Crystals of space group R-3m: calculated densities of states near the Fermi level

Using SIESTA 5.4.2 at the LDA level, I obtained the densities of states near the Fermi level for 17 crystals of space group R-3m, as tabulated below. The geometries come from an earlier relaxation with PBEsol, not from the method used for the properties. Unlike the other columns, the mean atomic mass requires no calculation and is derived from the formula alone.

```
crystal,mean atomic mass (u),DOS within 0.2 eV of the Fermi level (states/eV per atom)
CoAgW4,150.36,1.03
Ta3W2C5,97.06,0.32
GeSn,95.67,0.17
Co3Ru4,83.01,1.44
Sc4Te2Se,73.43,1.02
WB2,68.49,0.29
IrRuSi4,67.61,0.41
In2Co3S2,67.22,0.74
Fe2Ni2Ru,66.03,1.21
TiTaC2,63.21,0.29
HfTiC2,62.59,0.15
Co2Cu3,61.70,0.96
Al2Cu2Ag,57.79,0.28
Fe2CoNi2,57.60,1.41
Al2Co2Ag,55.94,0.91
MoB2,39.19,0.31
CoNiSi4,38.33,0.18
```

At the upper end of the density of states near the Fermi level values lies Co3Ru4 with 1.44 states/eV per atom. At the lower end lies HfTiC2 with 0.15 states/eV per atom. The density of states near the Fermi level does not follow the mean atomic mass in any clear way here.